## Results for point defects in crystals that contain zinc: change in volume per atom and distance to the site's neighbours

The following table contains the calculated change in volume per atom and distance to the site's neighbours for 15 point defects in crystals that contain zinc. All values were obtained with PBE in VASP.

```
crystal       crystal structure                                              defect  change in volume (%)  mean distance to neighbours (Å)
ZnHg2SeS2                  P3m1                                            12.5% Br                   3.6                           2.9922
Mg2Zn2TeS3                 Amm2                          Al-doped, cell of 32 atoms                   1.0                           2.4090
Zn2Cd3Hg2Te7                R3m                                            4.76% Sb                  −0.4                           2.7756
MgZn5O6                    P31m                          Ga-doped, cell of 36 atoms                   0.7                           1.9083
MgZn                   P6_3/mmc                                            5.56% Al                   0.6                           2.7274
MgZnSeS                    P3m1                                              25% Fe                  −0.4                           2.4377
MgZnO2                      R3m  14.3% Li, +0.8% biaxial strain in the (0001) plane                  −0.3                           2.0324
ZnSnAsP                    Pmm2                          Cu-doped, cell of 32 atoms                  −1.0                           2.3482
MgZnF4                     Cmmm                          In-doped, cell of 24 atoms                   5.6                           2.2568
Zn5In                       R32                          Ga-doped, cell of 24 atoms                   1.2                           2.8709
Mg3Zn2O5                   R-3m                          Ag-doped, cell of 40 atoms                   1.9                           2.2738
Zn2Ag3                     R-3m                          Hg-doped, cell of 35 atoms                   1.4                           2.9310
ZnHgSe2                     R3m                          Au-doped, cell of 28 atoms                  −1.2                           2.5795
ZnAlInS4                    R3m                          Ga-doped, cell of 28 atoms                  −1.6                           2.5522
ZnCd3Te2Se2                P3m1                          In-doped, cell of 32 atoms                   0.9                           2.8580
```

The change in volume per atom was largest for In-doped MgZnF4 (5.6 %) and smallest for Ga-doped ZnAlInS4 (−1.6 %). The change in volume per atom and the distance to the site's neighbours did not show any consistent trend with respect to each other in this set.